The table lists the outward shift of the neighbours and defect formation energy of 16 point defects in crystals that contain aluminium, all calculated with MACE-MPA-0 in MACE 0.3.16.

| crystal | crystal structure | defect | mean outward shift of neighbours (Å) | defect formation energy (eV) |
|---|---|---|---|---|
| Al3NiPd | P3m1 | Al-on-Pd antisite, cell of 30 atoms | 0.03 | 1.907 |
| ZnAl4Pd | I222 | Pd-on-Zn antisite, −1.2% biaxial strain in the (100) plane, cell of 24 atoms | −0.03 | −1.450 |
| Al4SbAs2P | R3m | As vacancy (site 2 of 2), cell of 31 atoms | −0.49 | 3.044 |
| Al2GaInN4 | Pm | Al-on-Ga antisite, cell of 32 atoms | −0.05 | −1.870 |
| AlIn5Sb4N2 | Pm | Sb vacancy (site 1 of 4), cell of 23 atoms | −0.26 | 1.201 |
| AlGa3In2N6 | P3m1 | N vacancy (site 2 of 6), cell of 35 atoms | −0.08 | 2.463 |
| Al2SbAs | P-4m2 | As vacancy, cell of 31 atoms | −0.47 | 3.219 |
| Al3NiAg2 | P4/mmm | Ag-on-Ni antisite, cell of 24 atoms | 0.12 | 1.791 |
| InAlSb2 | P-4m2 | Al-on-In antisite, cell of 32 atoms | −0.13 | −0.039 |
| Al4InN5 | R3m | In vacancy, cell of 39 atoms | 0.02 | 4.682 |
| Al2Ga2GeO8 | C2/m | Ga vacancy, cell of 25 atoms | 0.12 | 9.063 |
| Al5GaAs6 | Pmm2 | As-on-Al antisite (site 1 of 3), cell of 24 atoms | 0.07 | 1.880 |
| AlGaSbP | P3m1 | Sb-on-P antisite, cell of 36 atoms | 0.22 | 0.302 |
| Al5Co2Ni3 | Cmmm | Ni-on-Al antisite (next to 6 Co and 2 Ni), cell of 40 atoms | 0.02 | 1.355 |
| AlGa4As5 | Cm | As vacancy (site 5 of 5), cell of 29 atoms | −0.44 | 2.809 |
| AlInAs2 | P-4m2 | As vacancy, cell of 31 atoms | −0.42 | 2.469 |

As far as this table goes, the defect formation energy does not follow the outward shift of the neighbours in any clear way. A mean outward shift of the neighbours of −0.35 Å is found for the 5 crystals that contain arsenic, and of 0.00 Å for the rest. Of the crystals in the table, the Sb-on-P antisite in AlGaSbP has the largest outward shift of the neighbours, at 0.22 Å, and the As vacancy in Al4SbAs2P the smallest, at −0.49 Å.

The defects considered carry no charge. Their energies are stated for atoms exchanged with the pure elements.